# Crystals of space group P4/mmm: volume per atom, formation energy and density

The table lists the volume per atom, formation energy and density of 15 crystals of space group P4/mmm, calculated with PET-OMat-S in UPET 0.3.1. The mean atomic mass follows from the chemical formula alone and did not need any calculation.

| crystal | mean atomic mass (u) | volume per atom (Å³) | formation energy (eV/atom) | density (g/cm³) |
|---|---|---|---|---|
| LiCuCl2 | 35.35 | 16.85 | -0.864 | 3.483 |
| Mn4Al5Co | 41.36 | 12.93 | -0.357 | 5.310 |
| Ti2Al9W | 43.53 | 15.64 | -0.228 | 4.622 |
| TiNbAl5Mo | 46.45 | 16.05 | -0.249 | 4.805 |
| Mg4As2Se | 46.58 | 23.27 | -0.504 | 3.323 |
| Mn2GaFeC | 49.49 | 10.90 | -0.147 | 7.542 |
| Mn2GaNiN | 50.46 | 10.97 | -0.301 | 7.638 |
| CoMoSi2 | 52.76 | 12.53 | -0.282 | 6.992 |
| CrFe3 | 54.88 | 11.38 | 0.063 | 8.010 |
| Cd3BN3 | 55.72 | 13.90 | 0.154 | 6.658 |
| CuAgCl2 | 60.58 | 19.59 | -0.410 | 5.135 |
| TaVN2 | 64.98 | 9.98 | -1.018 | 10.812 |
| CuAg2Rh | 95.55 | 15.31 | 0.203 | 10.366 |
| Co2Ir2C | 102.86 | 11.81 | 0.381 | 14.465 |
| InNi2Au | 107.29 | 14.78 | -0.110 | 12.053 |

In most cases, a crystal with a higher density has a smaller volume per atom. Against this tendency, InNi2Au has a higher density than Mn2GaFeC (12.053 g/cm³ against 7.542 g/cm³) and still a larger volume per atom (14.78 Å³ against 10.90 Å³). In this pair the denser crystal is InNi2Au, despite its larger volume per atom. Its atoms are heavier on average (107.29 u against 49.49 u for Mn2GaFeC), and because density is mean atomic mass divided by volume per atom, that explains the result. Looking at the volume per atom column, the largest value belongs to Mg4As2Se (23.27 Å³) and the smallest to TaVN2 (9.98 Å³).